Calculated transverse speed of sound and longitudinal speed of sound for crystals of four elements

Let's look at 6 crystals of four elements. We use VASP 6.6.1 with r2SCAN+D4 to calculate their transverse speed of sound and longitudinal speed of sound, and the table sums them up. The formula alone fixes the mean atomic mass, so that column needs no calculation.

| crystal | mean atomic mass (u) | transverse speed of sound (km/s) | longitudinal speed of sound (km/s) |
|---|---|---|---|
| AlB2AsP2 (I-4m2) | 30.9 | 5.3 | 8.7 |
| GaInCu2O4 (P2/m) | 47.0 | 2.8 | 5.9 |
| GaInAg2O4 (P2/m) | 58.0 | 2.3 | 5.2 |
| Mg3CdTe3S (Pmm2) | 75.0 | 1.9 | 4.0 |
| AlGaIn2As4 (Pmm2) | 78.3 | 2.7 | 4.8 |
| CdHg3Te3S (Pmm2) | 141.1 | 1.3 | 2.9 |

The longitudinal speed of sound runs from 2.9 km/s for CdHg3Te3S up to 8.7 km/s for AlB2AsP2. Transverse speed of sound and longitudinal speed of sound tend to move together here: a higher transverse speed of sound usually comes with a higher longitudinal speed of sound. Not every pair follows it. AlGaIn2As4 has a transverse speed of sound of 2.7 km/s and GaInAg2O4 one of 2.3 km/s, but the longitudinal speed of sound of AlGaIn2As4 is 4.8 km/s, which is lower than the 5.2 km/s of GaInAg2O4.